We begin with a table of 13 films with (10-10) faces and their electron affinity and mean nearest-neighbour distance. The values come from calculations with PBEsol, carried out in Quantum ESPRESSO.

| crystal | crystal structure | film | electron affinity (eV) | mean nearest-neighbour distance (Å) |
|---|---|---|---|---|
| VAlC2(10-10) | P6_3mc | 5.7 Å | 4.8 | 1.95 |
| RhAgO2(10-10) | P6_3/mmc | 13.2 Å | 4.6 | 2.03 |
| GaInCu2O4(10-10) | P-3m1 | 5.4 Å | 4.6 | 1.88 |
| CdSe(10-10) | wurtzite | 11.2 Å | 4.6 | 2.59 |
| Pb3Te2Se(10-10) | P-3m1 | 11.6 Å | 4.2 | 3.00 |
| GaSb(10-10) | wurtzite | 11.2 Å | 4.1 | 2.62 |
| Al3GaIn2N6(10-10) | – | 9 Å, In at the surface | 4.0 | 1.93 |
| ZnSe(10-10) | wurtzite | 6.9 Å | 3.8 | 2.37 |
| ZnTe(10-10) | wurtzite | 14.8 Å | 3.5 | 2.59 |
| Sc2InN3(10-10) | P-3m1 | 8.4 Å | 3.5 | 2.08 |
| NaS(10-10) | P-62m | 17.6 Å | 3.5 | 2.47 |
| MgZnO2(10-10) | R-3m | 5.2 Å | 3.4 | 1.91 |
| CaLiP(10-10) | P-62m | 12.0 Å | 1.9 | 2.67 |

Among the crystals in the table, VAlC2(10-10) has the largest electron affinity (4.8 eV), and CaLiP(10-10) has the smallest electron affinity (1.9 eV). In this table the electron affinity and the mean nearest-neighbour distance show no clear relation to each other.